# Computed values for crystals that contain aluminium: maximum atomic spin moment and formation energy

The table below lists the calculated maximum atomic spin moment and formation energy of 7 crystals that contain aluminium, obtained with PBEsol in VASP 6.6.1.

| crystal | structure | max. spin moment of an atom (μB) | formation energy (eV/atom) |
|---|---|---|---|
| Al5CoNi2CuIr | Pm | 0.23 | -0.63 |
| VAlHN2 | P-6m2 | 0.66 | -0.51 |
| CeAlSn | I4_1md | 0.85 | -0.41 |
| PrMg2Al2 | P4/nmm | 2.08 | -0.08 |
| MnAlCo2 | P4_2/mmc | 2.65 | -0.31 |
| Mn2AlCo4Ge | P4/nmm | 2.85 | -0.33 |
| SmGd2AlN | P4/mmm | 6.89 | -0.88 |

Knowing the maximum atomic spin moment of a crystal here tells us little about its formation energy.